Calculations with PET-OMat-S+D3(BJ), run in UPET 0.3.1, gave the mean nearest-neighbour distance, Debye temperature and formation energy of 10 crystals of space group Cm, which are listed in the table. No calculation was needed for the mean atomic mass, which followed from the formula.

| crystal | mean nearest-neighbour distance (Å) | elastic Debye temperature (K) | formation energy (eV/atom) | mean atomic mass (u) |
|---|---|---|---|---|
| Cd4TeSeS2 | 2.598 | 176.2 | -0.5436 | 90.04 |
| Ga5InP6 | 2.367 | 387.2 | -0.3520 | 54.11 |
| In2AsP | 2.576 | 257.9 | -0.1727 | 83.88 |
| Al2AsP | 2.384 | 442.3 | -0.4910 | 39.96 |
| InBi2SbTe4Se2 | 2.930 | 163.5 | -0.2597 | 132.29 |
| Hg4Te3Se | 2.762 | 124.2 | -0.0949 | 158.02 |
| Cd3PbSe4 | 2.676 | 136.7 | -0.4801 | 107.54 |
| Ga2AsP | 2.383 | 362.8 | -0.3426 | 61.34 |
| AlIn4AsP4 | 2.483 | 302.3 | -0.2461 | 68.51 |
| Ga5As4P | 2.421 | 330.2 | -0.3098 | 67.93 |

A higher mean atomic mass tended to go with a lower Debye temperature in this set. Against this tendency, InBi2SbTe4Se2 had a higher mean atomic mass than Cd3PbSe4 (132.29 u against 107.54 u) but a Debye temperature that was higher (163.5 K against 136.7 K). A mean Debye temperature of 150.2 K was found for the 4 crystals that contain selenium, and one of 347.1 K for all others.